Using UPET 0.3.1, the elastic constant C12 and minimum optical phonon frequency were calculated at the PET-OMAD-S level for 12 crystals that contain tellurium, and the values are summarised in the following table.

| crystal | structure | C12 (GPa) | min. optical phonon at Γ (cm⁻¹) |
|---|---|---|---|
| BePbTeS | R3m | 56.00 | 18 |
| MgCdTeSe | P4/mmm | 54.12 | 23 |
| Pb5Te4S | I4/mmm | 48.88 | −85 |
| Bi3Sb2Te5 | R-3m | 43.02 | 37 |
| Cd8Te3Se4S | P3m1 | 39.37 | 15 |
| HgPbTe2 | R-3m | 39.15 | 48 |
| Zn3HgTe2S2 | P3m1 | 38.83 | 20 |
| Zn3Be2Te3Se2 | R3m | 36.89 | 34 |
| CdPb2Te2S | P-3m1 | 34.80 | 46 |
| TlBiTe2 | R-3m | 18.87 | 49 |
| ZrMoTe8 | P422 | 10.71 | 62 |
| K2Te | antifluorite | 7.98 | 103 |

Values of the minimum optical phonon frequency range from −85 cm⁻¹ for Pb5Te4S to 103 cm⁻¹ for K2Te. Broadly speaking, the minimum optical phonon frequency and the elastic constant C12 move in opposite directions: where the former is higher, the latter is usually lower.

This tendency is not without exceptions. MgCdTeSe has a higher minimum optical phonon frequency than Cd8Te3Se4S (23 cm⁻¹ against 15 cm⁻¹), yet its elastic constant C12 is higher (54.12 GPa against 39.37 GPa). Of the crystals in the table, 5 contain sulfur. Their mean minimum optical phonon frequency is 3 cm⁻¹, whereas the remaining crystals average 51 cm⁻¹.

Negative entries in the table denote imaginary phonon frequencies, which indicate that the structure is not stable in this form.